# Data set on crystals of space group P2/m that contain selenium, with lattice parameter a, lattice parameter b and band gap

The table lists lattice parameter a, lattice parameter b and band gap for 14 crystals of space group P2/m that contain selenium, all calculated with r2SCAN+rVV10 in the unnamed plane-wave code.

| crystal | a (Å) | b (Å) | band gap (eV) |
|---|---|---|---|
| HfPtSe2S2 | 6.063 | 3.6651 | 0.73 |
| Sb2TeSeS | 7.044 | 4.0722 | 0.70 |
| As4Te4SeS | 6.803 | 3.9266 | 0.68 |
| Bi4Te4SeS | 7.414 | 4.2798 | 0.55 |
| In4Se3S3 | 6.709 | 3.8778 | 0.49 |
| ZrPtSe4 | 6.083 | 3.7623 | 0.33 |
| Sb4Se3S3 | 6.829 | 3.9568 | 0.30 |
| Sb4Te4SeS | 7.239 | 4.1761 | 0.22 |
| VSnSe4 | 5.924 | 3.5678 | 0.00 |
| NbPtSe4 | 5.941 | 3.6435 | 0.00 |
| TaSnSe4 | 6.097 | 3.6564 | 0.00 |
| HfPdSe4 | 5.992 | 3.7409 | 0.00 |
| TaPtSe4 | 5.986 | 3.6420 | 0.00 |
| PtWSe4 | 5.688 | 3.5446 | 0.00 |

- In lattice parameter a, the table spanned 5.688 Å (PtWSe4) to 7.414 Å (Bi4Te4SeS).
- On the whole, a larger lattice parameter b went with a larger lattice parameter a in this table.
- Against this tendency, HfPdSe4 had a larger lattice parameter b than TaSnSe4 (3.7409 Å and 3.6564 Å) but a smaller lattice parameter a (5.992 Å and 6.097 Å).
- Down the group (As4Te4SeS 6.803 Å, Sb4Te4SeS 7.239 Å, Bi4Te4SeS 7.414 Å), the lattice parameter a went up step by step.